## Calculated minimum direct gaps of crystals that contain gallium

For this entry we calculated the minimum direct gaps of 14 crystals that contain gallium, using SCAN as implemented in GPAW 26.7.0. Before these calculations, all structures had been relaxed with PBEsol. The mean atomic mass is not a calculated result. It follows directly from the formula.

| crystal | minimum direct gap (eV) | mean atomic mass (u) |
|---|---|---|
| GaInAs2 (P-4m2) | 0.161 | 83.60 |
| AlGaSbAs (R3m) | 0.734 | 73.35 |
| GaAs (zinc blende) | 0.678 | 72.32 |
| Al5Ga2InSb2As6 (Pm) | 0.906 | 67.64 |
| AlGaSe3 (R32) | 0.665 | 66.72 |
| GaInP2 (P-4m2) | 1.375 | 61.62 |
| Al2Ga4As5P (P3m1) | 1.142 | 61.54 |
| SrGaSiH (P3m1) | 1.432 | 46.61 |
| ScGaCu2O4 (P-3m1) | 2.007 | 38.22 |
| Sc2GaN3 (P-3m1) | 2.495 | 33.61 |
| Al2GaInO6 (R3) | 3.765 | 33.45 |
| Sc5GaN6 (P-6m2) | 1.885 | 31.55 |
| Al2GaN3 (P3m1) | 3.548 | 27.62 |
| Al2GaN3 (P-3m1) | 4.671 | 27.62 |

Of all the entries, Al2GaN3 (P-3m1) has the largest minimum direct gap, at 4.671 eV, and GaInAs2 has the smallest, at 0.161 eV. The minimum direct gap and the mean atomic mass mostly move in opposite directions here, with a few crystals out of step. An exception to watch for is AlGaSbAs. Its minimum direct gap of 0.734 eV is above the 0.665 eV of AlGaSe3, and still its mean atomic mass (73.35 u) is higher than that of AlGaSe3 (66.72 u). If we take only the 4 crystals that contain nitrogen, the minimum direct gap averages 3.150 eV. Over the remaining crystals it averages 1.286 eV. A calculation like this cannot show whether each crystal can be made, and a few of them are known only on paper.